This entry records formation energy, density and volume per atom of 16 crystals of space group Pm. The values were calculated with PBEsol, using the unnamed code. The mean atomic mass came from the formula, not from the calculations.

\begin{tabular}{lrrrr}
\hline
crystal & formation energy (eV/atom) & density (g/cm³) & mean atomic mass (u) & volume per atom (Å³) \\
\hline
Al3In9S14 & -0.63 & 4.66 & 60.1 & 21.440 \\
Zr2HfNbW4Si8 & -0.44 & 9.61 & 88.4 & 15.268 \\
Ge2SnPb & 0.19 & 6.56 & 117.8 & 29.811 \\
Ti2IrRuSi4 & -0.60 & 7.55 & 62.7 & 13.787 \\
HfTiSi4N8 & -1.18 & 4.53 & 32.2 & 11.814 \\
Pd3PtSi4 & -0.66 & 8.89 & 78.3 & 14.631 \\
Hf2TiNbSi4 & -0.81 & 8.03 & 76.3 & 15.762 \\
Co3Mo3Si2GeSn & -0.15 & 8.24 & 71.2 & 14.353 \\
V3Ni4Si & -0.26 & 7.55 & 52.0 & 11.423 \\
Nb2Cr3Mo3N8 & -0.64 & 8.07 & 46.4 & 9.533 \\
Al2Ga4SbN5 & -0.36 & 5.45 & 43.7 & 13.317 \\
FePd3B4 & -0.14 & 9.08 & 52.3 & 9.563 \\
PdPt3TeSe3 & -0.23 & 9.76 & 132.0 & 22.470 \\
HfTi3Si3Ge & -0.80 & 6.48 & 59.9 & 15.353 \\
Ti3Al2Ni3 & -0.42 & 5.84 & 46.7 & 13.281 \\
Al2GaIn & 0.10 & 5.17 & 59.6 & 19.155 \\
\hline
\end{tabular}

On the whole, a larger volume per atom went with a higher mean atomic mass in this table. Against this tendency, Al3In9S14 had a larger volume per atom than Zr2HfNbW4Si8 (21.440 Å³ and 15.268 Å³) but a lower mean atomic mass (60.1 u and 88.4 u). Of the crystals listed, Ge2SnPb had the largest volume per atom, 29.811 Å³, and Nb2Cr3Mo3N8 the smallest volume per atom, 9.533 Å³. A mean volume per atom of 19.839 Å³ was found for the 3 crystals that contain germanium, and of 14.726 Å³ for the others.